### Calculated electron affinity and minimum direct gap of films with (11-20) faces

Table 1 lists the electron affinity and minimum direct gap of 11 films with (11-20) faces, calculated at the vdW-DF2 level with SIESTA. All calculations were performed on structures relaxed beforehand with PBE.

| crystal | crystal structure | film | electron affinity (eV) | minimum direct gap (eV) |
|---|---|---|---|---|
| MgSnN2(11-20) | P3m1 | 5.2 Å | 5.0 | 0.2 |
| ZnGeN2(11-20) | R3m | 8.1 Å | 5.4 | 0.4 |
| ZnGeSeC(11-20) | R3m | 5.3 Å | 4.5 | 0.5 |
| Ga2SbAs(11-20) | P3m1 | 8.4 Å | 4.0 | 1.0 |
| Ga2PN(11-20) | P3m1 | 7.1 Å | 4.6 | 1.0 |
| B2PN(11-20) | R3m | 7.3 Å | 4.8 | 1.2 |
| Al5As3P2(11-20) | R3m | 4.0 Å | 3.5 | 2.3 |
| LiNbO3(11-20) | R3c | 10.4 Å | 4.0 | 3.0 |
| Na3ICl2(11-20) | P-3m1 | 8.5 Å | 2.5 | 3.2 |
| K2HCl(11-20) | R-3m | 8.6 Å | 0.8 | 3.4 |
| KCaCO3F(11-20) | P-6m2 | 5.2 Å | 1.9 | 3.9 |

Across the table, electron affinity and minimum direct gap broadly move in opposite directions. For B2PN(11-20) and ZnGeSeC(11-20), the trend does not hold: the electron affinity is 4.8 eV for B2PN(11-20) and 4.5 eV for ZnGeSeC(11-20), whereas the minimum direct gap is 1.2 eV and 0.5 eV, respectively, so the minimum direct gap of B2PN(11-20) is larger.

Of the crystals in the table, 4 contain nitrogen. Their mean electron affinity is 5.0 eV, whereas that of the others is 3.0 eV. The electron affinity ranges from 0.8 eV for K2HCl(11-20) to 5.4 eV for ZnGeN2(11-20).